Below are the band gap and lattice parameter a for 9 crystals with the wurtzite structure. I computed every value with WC in SIESTA.

| crystal | band gap (eV) | a (Å) |
|---|---|---|
| ZnSe | 1.38 | 4.0162 |
| CdO | 0.00 | 3.6508 |
| InAs | 0.00 | 4.3257 |
| MgTe | 2.53 | 4.5787 |
| AlAs | 1.74 | 4.0305 |
| CdS | 1.28 | 4.1139 |
| BAs | 1.25 | 3.3789 |
| GeSn | 0.00 | 4.3505 |
| SiGe | 0.42 | 3.9261 |

I get the smallest lattice parameter a for BAs (3.3789 Å) and the largest lattice parameter a for MgTe (4.5787 Å). Sorting by the lattice parameter a does not bring the band gap into any recognisable order.